### Values of density and mean nearest-neighbour distance in crystals of 5 elements

For 11 crystals of 5 elements, we calculated the density and mean nearest-neighbour distance with PET-OMat-S, using UPET 0.3.1. The results are collected in the table below. Unlike the calculated values, the mean atomic mass comes from the formula rather than from the calculations.

| crystal | structure | density (g/cm³) | mean atomic mass (u) | mean nearest-neighbour distance (Å) |
|---|---|---|---|---|
| Cs2LaYZn2Te6 | C2/m | 4.911 | 115.8 | 2.98 |
| Sc2GeSnSb2S8 | C222 | 4.004 | 55.8 | 2.62 |
| AlGaIn2Sb2As2 | Pm | 5.003 | 90.0 | 2.61 |
| Al8CoPtRh4Ru2 | I4mm | 8.366 | 67.7 | 2.57 |
| Li4Al2Ga2Te5Se3 | P1 | 4.071 | 68.5 | 2.54 |
| Zn3CdTeSeS2 | Pmm2 | 4.861 | 72.4 | 2.47 |
| CoNi2Pt4IrSi8 | Cm | 10.142 | 85.8 | 2.37 |
| HfTiNbMoO8 | P2 | 5.581 | 45.3 | 1.99 |
| Mg3Sc2Al3InO12 | Cm | 3.876 | 26.2 | 1.95 |
| MgZnSiGeN4 | P1 | 4.532 | 30.8 | 1.86 |
| Rb3AgAu2C6N6 | P-1 | 3.058 | 50.8 | 1.63 |

As a rule, though not a strict one, the mean atomic mass increases along with the mean nearest-neighbour distance. One departure concerns Sc2GeSnSb2S8 and CoNi2Pt4IrSi8. With 2.62 Å, Sc2GeSnSb2S8 has a larger mean nearest-neighbour distance than CoNi2Pt4IrSi8 with 2.37 Å, but its mean atomic mass is lower: 55.8 u compared with 85.8 u. A second exception is Al8CoPtRh4Ru2, which has a larger mean nearest-neighbour distance than Zn3CdTeSeS2 (2.57 Å against 2.47 Å), yet its mean atomic mass is lower than that of Zn3CdTeSeS2 (67.7 u against 72.4 u). At the top end of the mean nearest-neighbour distance values sits Cs2LaYZn2Te6 with 2.98 Å. At the bottom end is Rb3AgAu2C6N6 with 1.63 Å.